# Band gap, formation energy and volume per atom, computed for crystals that contain oxygen

The table lists band gap, formation energy and volume per atom for 8 crystals that contain oxygen. All values were calculated at the r2SCAN+D3(BJ) level with the unnamed plane-wave code.

```
crystal    structure  band gap (eV)  formation energy (eV/atom)  volume per atom (Å³)
AlAgO2        P4/mmm           0.00                      -1.542                  12.0
MgSn3O4         Pmm2           0.59                      -1.663                  17.1
BaSnSeO2      P4/mmm           0.00                      -1.695                  19.0
MgSnO3          Cmcm           2.90                      -2.225                  10.7
SnSiO4          Cmmm           3.11                      -2.292                   9.8
MgZnO2          C2/m           3.04                      -2.305                   9.4
Ca2TaTlO6     P4/mmm           0.22                      -2.406                  14.0
ScTaO4         P-4m2           3.07                      -3.376                  10.4
```

The data show a general tendency for band gap to fall as volume per atom rises. One exception: volume per atom is 17.1 Å³ for MgSn3O4 and 12.0 Å³ for AlAgO2, while band gap is 0.59 eV for MgSn3O4 and 0.00 eV for AlAgO2, so the band gap of MgSn3O4 is larger despite its larger volume per atom.